The table lists the calculated maximum shift of a host atom and defect formation energy of 14 point defects in crystals that contain molybdenum. All values were obtained with rev-vdW-DF2 in VASP 6.6.1.

| crystal | crystal structure | defect | max. shift of a host atom (Å) | defect formation energy (eV) |
|---|---|---|---|---|
| W3MoTe2Se6 | P-6m2 | W-on-Se antisite (site 1 of 3), cell of 36 atoms | 0.134 | 5.6 |
| WMoSe4 | P-6m2 | Mo vacancy, cell of 23 atoms | 0.056 | 5.1 |
| Mo4TeSe5S2 | P3m1 | Mo-on-Se antisite (site 3 of 5), cell of 36 atoms | 0.137 | 4.5 |
| Mo4Te4Se3S | Pm | Se vacancy (site 1 of 3), cell of 23 atoms | 0.065 | 3.2 |
| WMoTe4 | P-6m2 | Mo vacancy, −1.5% biaxial strain in the (0001) plane, cell of 23 atoms | 0.092 | 3.0 |
| W3MoTe8 | P-6m2 | W vacancy (site 2 of 2), cell of 35 atoms | 0.073 | 2.8 |
| Mo4Te3Se3S2 | P3m1 | Te vacancy (site 2 of 3), cell of 35 atoms | 0.068 | 1.9 |
| TaMoTe2S2 | P-6m2 | Te vacancy, cell of 23 atoms | 0.263 | 0.8 |
| Mo2TeSe2S | P3m1 | Te-on-Se antisite (site 1 of 2), cell of 24 atoms | 0.047 | 0.7 |
| MoSeS | P-6m2 | Se-on-S antisite, +2% biaxial strain in the (0001) plane, cell of 24 atoms | 0.028 | 0.4 |
| NbWMo2S8 | Pmm2 | H interstitial, cell of 25 atoms | 0.039 | -0.2 |
| TaMoS4 | P-6m2 | Ta-on-Mo antisite, cell of 24 atoms | 0.027 | -0.5 |
| TiWMo2Te8 | Pmm2 | Ti-on-Mo antisite (site 1 of 2), cell of 24 atoms | 0.103 | -0.6 |
| MoTe2 | P6_3/mmc | F interstitial, +2% biaxial strain in the (0001) plane, cell of 25 atoms | 0.380 | -0.8 |

The defect formation energy does not follow the maximum shift of a host atom in any clear way for these crystals. The maximum shift of a host atom is largest for the F interstitial in MoTe2 (0.380 Å) and smallest for the Ta-on-Mo antisite in TaMoS4 (0.027 Å). Among the crystals in the table, 10 contain tellurium. Their mean maximum shift of a host atom is 0.136 Å, while that of the others is 0.037 Å.

Neutral defects were assumed throughout. The energies correspond to atoms being exchanged with the pure elements.